Results for crystals of space group Fmmm: maximum zone-centre phonon frequency without LO shift and Poisson's ratio

The table below lists the maximum zone-centre phonon frequency without LO shift and Poisson's ratio of 8 crystals of space group Fmmm. All values were calculated with PET-OMAD-S in UPET 0.3.1.

| crystal | max. phonon at Γ, no LO shift (cm⁻¹) | Poisson's ratio |
|---|---|---|
| Nb2Ag | 202 | 0.373 |
| ReMo2 | 238 | 0.359 |
| TiMo4 | 248 | 0.351 |
| Ti2W5 | 243 | 0.348 |
| Nb2W3 | 205 | 0.344 |
| VW2 | 268 | 0.332 |
| NbMoSi | 435 | 0.289 |
| ZrMoSi | 419 | 0.262 |

- Among the crystals in the table, Nb2Ag has the highest Poisson's ratio, at 0.373, and ZrMoSi has the lowest Poisson's ratio, at 0.262.
- The Poisson's ratio and the maximum zone-centre phonon frequency without LO shift vary largely in opposite directions: a higher Poisson's ratio usually coincides with a lower maximum zone-centre phonon frequency without LO shift.
- A counterexample is provided by TiMo4 and Nb2W3. With a Poisson's ratio of 0.351, TiMo4 exceeds the 0.344 of Nb2W3 in this respect, yet its maximum zone-centre phonon frequency without LO shift is higher: 248 cm⁻¹, as opposed to 205 cm⁻¹ for Nb2W3.
- A comparison of averages gives a mean Poisson's ratio of 0.315 for the 4 crystals that contain molybdenum, against 0.349 for all other entries.